# Crystals of the NiAs type, density and lattice parameter c from calculation

The table lists the density and lattice parameter c of 16 crystals of the NiAs type, calculated with PBEsol in the unnamed code.

```
crystal  density (g/cm³)  c (Å)
HfTe                11.3  7.882
ZrTe                 7.8  7.859
TiTe                 7.1  7.225
GeTe                 6.3  7.202
SiSn                 5.6  6.998
MgTe                 4.9  6.815
ZrSi                 4.9  6.801
TiSe                 6.4  6.754
TaP                 11.4  6.696
VP                   5.3  6.252
CrP                  5.8  5.951
CrTe                 7.1  5.919
PdSb                 9.4  5.570
NbPt                12.8  5.312
NbTe                 8.0  5.270
SiC                  4.0  4.740
```

The density of NbPt, 12.8 g/cm³, is the maximum of the set. The minimum, 4.0 g/cm³, belongs to SiC. No correlation between lattice parameter c and density can be identified from these values.